## Ionisation energy, mean nearest-neighbour distance, electron affinity and band gap for a set of films that contain arsenic

For 14 films that contain arsenic I computed the ionisation energy, mean nearest-neighbour distance, electron affinity and band gap with r2SCAN in GPAW, and the results are collected in the table below.

| crystal | crystal structure | film | ionisation energy (eV) | mean nearest-neighbour distance (Å) | electron affinity (eV) | band gap (eV) |
|---|---|---|---|---|---|---|
| Al2GaAs3(010) | Imm2 | 6.1 Å | 5.4 | 2.4425 | 4.79 | 0.655 |
| AlAs(110) | zinc blende | 4.0 Å | 6.0 | 2.3851 | 3.61 | 2.341 |
| BaAgAs(11-20) | P6_3/mmc | 6.8 Å | 3.7 | 2.8157 | 3.50 | 0.162 |
| Ti2Rh2AsP(110) | – | 8 Å, P at the surface | 4.0 | 2.4373 | 3.85 | 0.192 |
| BeSiAs2(110) | I-42d | 3.8 Å | 5.9 | 2.2261 | 4.33 | 1.525 |
| In2AsN(100) | Pmn2_1 | 7.8 Å | 5.3 | 2.2263 | 4.30 | 1.027 |
| GaB2As3(100) | Imm2 | 3.6 Å | 5.5 | 2.0627 | 3.85 | 1.666 |
| GaAs(110) | zinc blende | 22.0 Å | 5.2 | 2.4488 | 3.99 | 1.184 |
| AlGa2As3(11-20) | P3m1 | 8.0 Å | 5.4 | 2.4371 | 4.00 | 1.395 |
| AlGa4As5(100) | Imm2 | 4.0 Å | 5.6 | 2.3931 | 3.57 | 2.029 |
| TiRhAs(110) | half-Heusler | 4.1 Å | 4.2 | 2.3903 | 3.79 | 0.458 |
| GaAlAs2(11-20) | R3m | 4.0 Å | 5.7 | 2.3898 | 3.62 | 2.107 |
| Ga2SbAs(110) | – | 8 Å, Sb at the surface | 4.7 | 2.4685 | 3.86 | 0.797 |
| GaIn2Sb2As(11-20) | P3m1 | 4.4 Å | 5.1 | 2.6068 | 3.67 | 1.461 |

AlAs(110) has the largest band gap in the table at 2.341 eV, while BaAgAs(11-20) has the smallest at 0.162 eV. As a rough rule in this table, the ionisation energy is higher for crystals whose band gap is larger, although not every pair follows it. One pair that goes against the trend is GaIn2Sb2As(11-20) and Al2GaAs3(010). The band gap is 1.461 eV for GaIn2Sb2As(11-20) and 0.655 eV for Al2GaAs3(010), while the ionisation energy is 5.1 eV and 5.4 eV, so the ionisation energy of GaIn2Sb2As(11-20) is lower despite its larger band gap. The same happens with AlGa4As5(100) and BeSiAs2(110), where AlGa4As5(100) has a larger band gap of 2.029 eV against 1.525 eV for BeSiAs2(110) and still ends up with a lower ionisation energy, 5.6 eV as opposed to 5.9 eV. Taking only the 5 crystals that contain aluminium, the average band gap is 1.705 eV, compared with 0.941 eV for those that do not.